# Calculated bulk modulus and band gap for crystals of three elements

Below are calculated bulk modulus and band gap for 7 crystals of three elements. Method: PBEsol, program: the unnamed code. No calculation is behind the mean atomic mass. It is read off the formula.

| crystal | structure | bulk modulus (GPa) | mean atomic mass (u) | band gap (eV) |
|---|---|---|---|---|
| BaMgF4 | Cmc2_1 | 57 | 39.6 | 6.99 |
| MgZnO2 | P3m1 | 130 | 30.4 | 1.71 |
| LiGeN | P6_3mc | 72 | 31.2 | 1.47 |
| Rb2Pt3S4 | Fmmm | 21 | 98.3 | 1.36 |
| ErVO4 | I4_1/amd | 134 | 47.0 | 0.51 |
| Sc2InC | P6_3/mmc | 90 | 54.2 | 0.00 |
| ZrTeSe | P4/nmm | 64 | 99.3 | 0.00 |

Crystals with a larger band gap mostly have a lower mean atomic mass, though not in every case. Compare BaMgF4 and MgZnO2: BaMgF4 has a band gap of 6.99 eV and MgZnO2 one of 1.71 eV, so BaMgF4 has the larger band gap. Its mean atomic mass is higher, though: 39.6 u for BaMgF4, 30.4 u for MgZnO2.